**A table of maximum atomic spin moment and maximum gap near the Fermi level for point defects in crystals that contain nitrogen**

For 8 point defects in crystals that contain nitrogen, the maximum atomic spin moment and maximum gap near the Fermi level were calculated with PBEsol in SIESTA, and the results are collected below. The geometries were taken from an earlier relaxation with PBE, a method different from the one used here.

```
crystal    crystal structure                                               defect  max. spin moment of an atom (μB)  max. gap near the Fermi level (eV)
Hf3Si3N8                  R3           N vacancy (next to 2 Si), cell of 27 atoms                             0.220                                 0.7
Si2GeN4                   Cc                   N-on-Ge antisite, cell of 28 atoms                             0.318                                 0.7
ScAl3N4                Pm-3m                           Si-doped, cell of 32 atoms                             0.274                                 0.9
Si5GeN8                  I-4  N vacancy (next to 1 Ge and 2 Si), cell of 27 atoms                             0.316                                 1.2
Si3N4                   P31c     N-on-Si antisite (site 2 of 2), cell of 28 atoms                             0.365                                 1.3
MgZnSi2N4               P2_1            N vacancy (site 1 of 4), cell of 31 atoms                             0.274                                 1.8
ScAlN2                    Cm                                             8.33% Sr                             0.456                                 2.8
AlN                 wurtzite                            C-doped, cell of 36 atoms                             0.420                                 3.3
```

Of the crystals in the table, ScAlN2 with 8.33% Sr has the largest maximum atomic spin moment, at 0.456 μB, while the N vacancy in Hf3Si3N8 has the smallest, at 0.220 μB. On the whole, the maximum gap near the Fermi level is larger where the maximum atomic spin moment is larger, although the rule is not strict. The N-on-Ge antisite in Si2GeN4 and the N vacancy in MgZnSi2N4 provide a counterexample. The maximum atomic spin moment of the N-on-Ge antisite in Si2GeN4 is larger (0.318 μB against 0.274 μB), but the maximum gap near the Fermi level of the N-on-Ge antisite in Si2GeN4 is smaller (0.7 eV against 1.8 eV). The 5 crystals that contain silicon have a mean maximum atomic spin moment of 0.299 μB, against 0.383 μB for the others.